Below you'll find 16 crystals that contain oxygen with their minimum direct gaps. These are calculated values. The method was HSE06@PBE, run in GPAW. The crystal structures had been relaxed beforehand with PBE+D3(BJ), a different method from the one used here. Mean atomic mass needs no calculation here. The formula alone gives it.

```
crystal	minimum direct gap (eV)	mean atomic mass (u)
Sb2S2O (P4/nmm)	0.352	65
WMoO4 (Cm)	2.145	57
SnPbO2 (P4mm)	2.385	89
ZnSn3O4 (Amm2)	2.663	61
ZnPb3O4 (P4mm)	2.784	94
MgSnO3 (P4mm)	2.848	38
LiS2ClO2 (Imm2)	3.498	23
AlGaO3 (R3m)	3.637	29
HgSO4 (Pmn2_1)	3.671	49
Nb2O5 (Pbam)	4.476	38
Sb3As5O12 (P1)	4.484	47
ZnI2O6 (P3)	4.489	46
RbLiBr2O8 (R3m)	4.637	32
CdMoTeO6 (P-42_1m)	4.736	48
H2O (P4_2nm)	7.336	6
H3OF (Pnma)	9.044	8
```

Minimum direct gap and mean atomic mass mostly move in opposite directions. Where the minimum direct gap is larger, the mean atomic mass is usually lower. CdMoTeO6 is one case that doesn't fit. Its minimum direct gap of 4.736 eV is larger than the 3.498 eV of LiS2ClO2. Its mean atomic mass of 48 u is higher than the 23 u of LiS2ClO2. Another exception is ZnI2O6 compared with AlGaO3. ZnI2O6 has the larger minimum direct gap, at 4.489 eV against 3.637 eV. Its mean atomic mass is nonetheless higher, at 46 u against 29 u for AlGaO3. H3OF has the largest minimum direct gap in the table, at 9.044 eV. Sb2S2O has the smallest, at 0.352 eV.

One limit applies to the whole list. The calculations do not show whether the crystals can be made, and some are only on paper.